None of the numbers below were measured. The maximum atomic spin moment and formation energy of these 7 crystals of space group P-3m1 were calculated with PBEsol in GPAW 26.7.0. The mean atomic mass is simply worked out from the formula, not calculated like the other properties.

| crystal | max. spin moment of an atom (μB) | formation energy (eV/atom) | mean atomic mass (u) |
|---|---|---|---|
| Zr7VN8 | 1.5 | -1.4951 | 50 |
| Al3Co | 0.5 | -0.1388 | 35 |
| InFe2Rh3 | 3.1 | -0.1045 | 89 |
| MnNi9Pt2 | 3.2 | -0.0575 | 81 |
| Co3Ni2 | 1.7 | 0.0023 | 59 |
| Co6Pd | 1.8 | 0.0602 | 66 |
| Co6Ir | 1.7 | 0.0622 | 78 |

Here maximum atomic spin moment and mean atomic mass go hand in hand. Where the maximum atomic spin moment is larger, the mean atomic mass is usually higher too. Compare MnNi9Pt2 with InFe2Rh3. MnNi9Pt2 has a larger maximum atomic spin moment, 3.2 μB against 3.1 μB, and still its mean atomic mass, at 81 u, is lower than that of InFe2Rh3, at 89 u. The 4 crystals that contain cobalt have a mean maximum atomic spin moment of 1.4 μB, compared with 2.6 μB for the rest.